**Formation energy and volume per atom for a set of crystals of two elements**

Here you find 11 crystals of two elements. For each of them, the formation energy and volume per atom were calculated with PBEsol in VASP, and the table shows the results.

| crystal | formation energy (eV/atom) | volume per atom (Å³) |
|---|---|---|
| PtGe2 (Pnnm) | -0.381 | 17.4 |
| Li5In4 (P-3m1) | -0.331 | 18.7 |
| ZnAg3 (P6_3/mmc) | -0.033 | 15.9 |
| SiO2 (I4/mmm) | -2.876 | 17.7 |
| TaW6 (R-3) | -0.054 | 15.9 |
| Zr3Zn (P6_3/mmc) | -0.112 | 19.9 |
| Ga2Cu (antifluorite) | -0.108 | 15.8 |
| Li3Pd (I4/mmm) | -0.250 | 14.2 |
| Co9Cu5 (P3m1) | 0.080 | 10.7 |
| Co5Os (R32) | 0.061 | 10.8 |
| Al5Ga3 (C2/m) | 0.022 | 16.6 |

In most cases, the crystals whose volume per atom is larger are those whose formation energy is lower. One exception is Al5Ga3, whose volume per atom of 16.6 Å³ is larger than the 14.2 Å³ of Li3Pd, whilst its formation energy, 0.022 eV/atom, is higher than -0.250 eV/atom. The largest volume per atom in the table belongs to Zr3Zn and the smallest volume per atom to Co9Cu5. PtGe2 and SiO2 have nearly the same volume per atom (17.4 Å³ and 17.7 Å³), but their formation energy differs clearly: -0.381 eV/atom against -2.876 eV/atom.